Films that contain silicon: work function and density of states near the Fermi level

Below are the work function and density of states near the Fermi level of 10 films that contain silicon, each calculated with PBE using VASP 6.6.1.

```
crystal,crystal structure,film,work function (eV),DOS within 0.2 eV of the Fermi level (states/eV per atom)
TiTa2Si4Ge2(001),C222,6.7 Å,4.24,0.92
Ti2AlRu2Si(001),–,"7 Å, Al at the surface",3.70,0.83
Zr3RuW2Si3(010),Amm2,12.2 Å,3.86,0.77
ZrHf3Si4(100),–,"14 Å, Zr at the surface",2.62,0.53
Nb3W3Si8Ge4(010),–,"12 Å, Ge at the surface",4.35,0.48
TaIrSi2(100),Pmn2_1,10.3 Å,4.48,0.45
NiPtSi2(010),Pmc2_1,17.6 Å,4.70,0.44
WSiGe(010),Cmmm,16.2 Å,4.32,0.40
Pd2SiGe(100),Pmn2_1,5.2 Å,4.52,0.38
NiPdSi(10-10),P-62m,16.0 Å,4.69,0.31
```

TiTa2Si4Ge2(001) has the highest density of states near the Fermi level here (0.92 states/eV per atom), while NiPdSi(10-10) has the lowest (0.31 states/eV per atom). I see a tendency for a larger work function to go with a lower density of states near the Fermi level. It is not without exceptions. Compare TiTa2Si4Ge2(001) with ZrHf3Si4(100): TiTa2Si4Ge2(001) has the larger work function (4.24 eV versus 2.62 eV), but a density of states near the Fermi level (0.92 states/eV per atom) that is higher than that of ZrHf3Si4(100) (0.53 states/eV per atom). The work function hardly differs between TiTa2Si4Ge2(001) (4.24 eV) and WSiGe(010) (4.32 eV), while the density of states near the Fermi level does, at 0.92 states/eV per atom against 0.40 states/eV per atom.